**Crystals of two elements: net spin moment per atom and degree of spin polarisation near the Fermi level from calculation**

VASP calculations at the TM level supplied the net spin moment per atom and degree of spin polarisation near the Fermi level of the 9 crystals of two elements collected here. The structures themselves come from an earlier relaxation with PBEsol. Unlike the other columns, the mean atomic mass comes straight from the formula rather than from the calculations.

```
crystal	structure	mean atomic mass (u)	net moment per atom (μB)	degree of spin polarisation (%)
FePb	P6/mmm	131.5	1.2	10
FeSn	P6/mmm	87.3	1.0	13
Fe3Sn	P6_3/mmc	71.6	1.7	1
Co3Mo	P6_3/mmc	68.2	0.3	11
FeGe	P6/mmm	64.2	0.7	41
Mn3Ge	Cu3Au type	59.4	1.3	48
Fe3Ni	C2/m	56.6	2.1	42
FeSi	P6/mmm	42.0	0.6	54
CrB2	P6/mmm	24.5	0.5	48
```

The highest degree of spin polarisation near the Fermi level in the table belongs to FeSi, at 54 %, and the lowest degree of spin polarisation near the Fermi level to Fe3Sn, at 1 %. Sorting the table by mean atomic mass reveals a broad trend: crystals with a higher mean atomic mass mostly have a lower degree of spin polarisation near the Fermi level. One pair that goes against it is FePb and Fe3Sn. Although FePb has the higher mean atomic mass, 131.5 u compared with 71.6 u, its degree of spin polarisation near the Fermi level of 10 % is higher than the 1 % of Fe3Sn.